The table below lists the substitution energy and change in volume per atom of 9 point defects in crystals that contain oxygen, all calculated with PET-OMAD-S in UPET.

\begin{tabular}{lrrrr}
\hline
crystal & crystal structure & defect & substitution energy (eV) & change in volume (\%) \\
\hline
ScInCu2O4 & P-3m1 & Zr-doped, cell of 32 atoms & 0.6 & 0.89 \\
IrO2 & P4\_2/mnm & Al-doped, cell of 24 atoms & -5.4 & -1.68 \\
LaCuO3 & R-3c & Ag-doped, cell of 40 atoms & 1.3 & 2.15 \\
Cu4SeO & P-43m & Br-doped, cell of 24 atoms & 1.3 & 0.39 \\
RuBiO3 & R3c & Pb-doped, cell of 30 atoms & 0.0 & 0.84 \\
MgZn5O6 & R3 & Al-doped, cell of 48 atoms & -3.0 & -0.23 \\
Zn3CdO4 & R3m & Al-doped, cell of 32 atoms & -3.3 & -0.53 \\
WO3 & P4/nmm & Ta-doped, −1\% biaxial strain in the (001) plane, cell of 32 atoms & -0.8 & 0.27 \\
ScTaO4 & Pnc2 & La-doped, cell of 24 atoms & 3.0 & 5.40 \\
\hline
\end{tabular}

The change in volume per atom ranges from -1.68 % for Al-doped IrO2 up to 5.40 % for La-doped ScTaO4. There is a general tendency for the change in volume per atom to be larger when the substitution energy is higher, but it is a tendency, not a strict rule. Compare Br-doped Cu4SeO with Zr-doped ScInCu2O4. Although Br-doped Cu4SeO has the higher substitution energy, 1.3 eV against 0.6 eV, its change in volume per atom of 0.39 % is smaller than that of Zr-doped ScInCu2O4, 0.89 %.

All defects here are neutral. Their energies refer to atoms exchanged with the pure elements.